**Computed lattice parameter a and density of states near the Fermi level for a set of crystals of space group P-6m2 that contain cadmium**

The table below lists the lattice parameter a and density of states near the Fermi level of 7 crystals of space group P-6m2 that contain cadmium. All values were calculated with PBE in CP2K 2026.2.

```
crystal     a (Å)  DOS within 0.2 eV of the Fermi level (states/eV per atom)
Cd3Si3B2C2   3.51                                                      0.250
Cd3Ge3B2C2   3.63                                                      0.343
ZnCdO2       3.73                                                      0.020
Cd3Sn3B2C2   3.89                                                      0.257
Cd3Pb3B2C2   4.01                                                      0.433
ZnCdSi       4.20                                                      0.406
Zr4AlCd      4.98                                                      0.889
```

The smallest lattice parameter a in this set, 3.51 Å, belongs to Cd3Si3B2C2, and the largest lattice parameter a, 4.98 Å, belongs to Zr4AlCd. As a rule, crystals with a higher density of states near the Fermi level are seen to have a larger lattice parameter a as well, although there are exceptions. An exception to this tendency is formed by Cd3Si3B2C2 and ZnCdO2. The density of states near the Fermi level of Cd3Si3B2C2 is higher (0.250 states/eV per atom against 0.020 states/eV per atom), yet its lattice parameter a (3.51 Å) is smaller than that of ZnCdO2 (3.73 Å).